## Densities of states near the Fermi level in crystals of space group P6/mmm

Calculations with PBE in SIESTA gave the densities of states near the Fermi level of 17 crystals of space group P6/mmm. The table shows the results. The geometries come from an earlier relaxation with PBEsol. The mean atomic mass is set by the formula of each crystal. The calculations do not affect it.

| crystal | DOS within 0.2 eV of the Fermi level (states/eV per atom) | mean atomic mass (u) |
|---|---|---|
| YCo5 | 1.502 | 64 |
| LiRu3Si2 | 1.047 | 61 |
| NaRu3Si2 | 0.987 | 64 |
| LaRu3Si2 | 0.928 | 83 |
| YRu3Si2 | 0.925 | 75 |
| Ti | 0.922 | 48 |
| YFe5 | 0.843 | 61 |
| LaHg2 | 0.661 | 180 |
| Sc2Nb2Al3 | 0.637 | 51 |
| BaSi2 | 0.584 | 64 |
| Sc2Ta2Al3 | 0.580 | 76 |
| InNi | 0.477 | 87 |
| LaNi2Si3 | 0.473 | 57 |
| NaHg2 | 0.315 | 141 |
| AlB2 | 0.124 | 16 |
| ZrB2 | 0.098 | 38 |
| HfB2 | 0.092 | 67 |

The density of states near the Fermi level is highest for YCo5, at 1.502 states/eV per atom. It is lowest for HfB2, at 0.092 states/eV per atom. There is no clear trend between the mean atomic mass and the density of states near the Fermi level among these crystals. Crystals that contain boron number 3. On average their density of states near the Fermi level is 0.105 states/eV per atom, against 0.777 states/eV per atom for the others.